**Mean nearest-neighbour distance, maximum zone-centre phonon frequency without LO shift and lattice parameter c of crystals of space group R-3c**

Here we look at 17 crystals of space group R-3c. The table shows their mean nearest-neighbour distance, maximum zone-centre phonon frequency without LO shift and lattice parameter c. We calculated these values with r2SCAN, using the unnamed plane-wave code. Note the mean atomic mass in the table. It depends only on the formula and is not a calculation result.

| crystal | mean nearest-neighbour distance (Å) | max. phonon at Γ, no LO shift (cm⁻¹) | mean atomic mass (u) | c (Å) |
|---|---|---|---|---|
| La2O3 | 2.40 | 513.73 | 65 | 15.628 |
| LaLuO3 | 2.22 | 662.81 | 72 | 14.367 |
| LuYO3 | 2.17 | 662.12 | 62 | 14.228 |
| Sc2O3 | 2.06 | 649.35 | 28 | 14.222 |
| LaAlO3 | 2.03 | 767.22 | 43 | 13.110 |
| YGaO3 | 2.01 | 729.72 | 41 | 12.893 |
| Ti2O3 | 2.01 | 550.50 | 29 | 13.766 |
| LuScO3 | 2.01 | 627.69 | 54 | 14.509 |
| LuGaO3 | 2.00 | 730.55 | 59 | 12.791 |
| LuAlO3 | 1.94 | 781.04 | 50 | 12.522 |
| Al2O3 | 1.86 | 758.24 | 20 | 12.995 |
| AlGaO3 | 1.84 | 732.07 | 29 | 13.062 |
| InBO3 | 1.54 | 1239.41 | 35 | 15.514 |
| FeBO3 | 1.51 | 1219.68 | 23 | 14.522 |
| GaBO3 | 1.50 | 1251.30 | 26 | 14.198 |
| AlBO3 | 1.49 | 1265.95 | 17 | 13.751 |
| ZnCO3 | 1.45 | 1416.78 | 25 | 14.959 |

Which crystal has the highest maximum zone-centre phonon frequency without LO shift? The answer is ZnCO3, with 1416.78 cm⁻¹. The lowest maximum zone-centre phonon frequency without LO shift is found for La2O3, with 513.73 cm⁻¹. A pattern appears when we sort by maximum zone-centre phonon frequency without LO shift. As the maximum zone-centre phonon frequency without LO shift becomes higher, the mean nearest-neighbour distance mostly becomes smaller. Some crystals may break the pattern.

The trend has exceptions, and LaLuO3 and Ti2O3 are one example. LaLuO3 has a higher maximum zone-centre phonon frequency without LO shift than Ti2O3 (662.81 cm⁻¹ versus 550.50 cm⁻¹). Still, the mean nearest-neighbour distance of LaLuO3 is larger (2.22 Å versus 2.01 Å). Follow the maximum zone-centre phonon frequency without LO shift along AlBO3 1265.95 cm⁻¹, GaBO3 1251.30 cm⁻¹, InBO3 1239.41 cm⁻¹. It decreases each time the changing element moves one row down its group.